The following table collects the calculated band gaps of 9 crystals that contain hafnium. The calculations were carried out in VASP 6.6.1 at the r2SCAN level. The crystal structures had previously been relaxed with PBEsol. The column of mean atomic masses does not derive from the calculations. It follows from the composition given by the formula.

<table>
<tr><th>crystal</th><th>mean atomic mass (u)</th><th>band gap (eV)</th></tr>
<tr><td>Zr3HfO8 (Amm2)</td><td>48</td><td>4.686</td></tr>
<tr><td>HfGe2N4 (Pm)</td><td>54</td><td>1.962</td></tr>
<tr><td>Sr2HfSnO6 (I4/m)</td><td>57</td><td>4.993</td></tr>
<tr><td>Hf3GeO8 (Pmmm)</td><td>61</td><td>1.591</td></tr>
<tr><td>HfTiC2 (P-6m2)</td><td>63</td><td>0.000</td></tr>
<tr><td>SrHfO3 (cubic perovskite)</td><td>63</td><td>4.361</td></tr>
<tr><td>Zr2Hf3N5 (Immm)</td><td>79</td><td>0.000</td></tr>
<tr><td>ZrHf2C3 (P-3m1)</td><td>81</td><td>0.000</td></tr>
<tr><td>HfCoIrSi2 (Cmme)</td><td>97</td><td>0.000</td></tr>
</table>

Of the crystals listed, 4 contain oxygen. Their mean band gap is 3.908 eV, while that of the others is 0.392 eV. A larger band gap goes, as a rule, with a lower mean atomic mass. The tendency does not hold for SrHfO3 and Hf3GeO8. With a band gap of 4.361 eV, SrHfO3 exceeds Hf3GeO8 (1.591 eV), but the mean atomic mass of SrHfO3, 63 u, is higher than that of Hf3GeO8, 61 u.